# Lead-doped crystals, calculated change in volume per atom and substitution energy

This record gives calculated change in volume per atom and substitution energy for 11 lead-doped crystals. The calculations were run in Quantum ESPRESSO with PBEsol.

| crystal | crystal structure | defect | change in volume (%) | substitution energy (eV) |
|---|---|---|---|---|
| GaInCu2Se4 | I-4 | Pb-doped, cell of 32 atoms | 5.110 | 1.47 |
| InN | wurtzite | Pb-doped, cell of 36 atoms | 1.186 | 1.72 |
| Al2In3P5 | R3m | Pb-doped, cell of 30 atoms | 2.494 | 1.83 |
| Al2InAs3 | P3m1 | Pb-doped, −1% biaxial strain in the (0001) plane, cell of 24 atoms | 2.062 | 1.85 |
| Ga2InN3 | P6_3mc | Pb-doped, cell of 36 atoms | 1.254 | 2.27 |
| Al3Ru2 | I4/mmm | Pb-doped, cell of 25 atoms | 3.079 | 2.85 |
| Ba4Nb2O9 | P6_3/m | Pb-doped, cell of 30 atoms | −2.648 | 3.70 |
| Na2TaO3 | C2/m | Pb-doped, cell of 36 atoms | 3.014 | 4.36 |
| SrTiO3 | cubic perovskite | Pb-doped, cell of 35 atoms | 0.309 | 4.43 |
| LiCl | rock salt | Pb-doped, cell of 32 atoms | 8.827 | 5.27 |
| TaVC2 | R-3m | Pb-doped, cell of 28 atoms | 2.958 | 8.42 |

No clear relation between the substitution energy and the change in volume per atom was found in this table. Of the entries, 3 contain oxygen. Their mean change in volume per atom was 0.225 %, against 3.371 % for the others. Pb-doped LiCl came out with the largest change in volume per atom, 8.827 %. At the other end, Pb-doped Ba4Nb2O9 gave −2.648 %.

Each defect was neutral, and the pure elements served as the reservoir for exchanged atoms in the energies.